**Calculated lattice parameter a and formation energy of crystals of space group Imm2 that contain antimony**

The table below collects the lattice parameter a and formation energy for 8 crystals of space group Imm2 that contain antimony. Every value comes from an LDA calculation carried out in GPAW. The calculations say nothing about whether each of these crystals can be made, and a number of them exist only on paper.

```
crystal   a (Å)  formation energy (eV/atom)
Ga3SbAsP   4.03                     -0.2398
Al3SbAsP   4.05                     -0.3692
Ga3Sb2P    4.14                     -0.1913
Al3Sb2P    4.16                     -0.2749
In3SbAsP   4.31                     -0.1466
Ga2InSb3   4.36                     -0.1182
In3Sb2P    4.40                     -0.1168
GaIn2Sb3   4.45                     -0.1033
```

As a rule, though not without exceptions, the crystals whose lattice parameter a is larger are also those whose formation energy is higher. An example that runs the other way is Al3SbAsP, whose lattice parameter a of 4.05 Å is larger than the 4.03 Å of Ga3SbAsP, while its formation energy, -0.3692 eV/atom, is lower than the -0.2398 eV/atom found for Ga3SbAsP. The lattice parameter a follows no single direction through the series Al3Sb2P 4.16 Å, Ga3Sb2P 4.14 Å, In3Sb2P 4.40 Å, in which only one element changes, going down its group.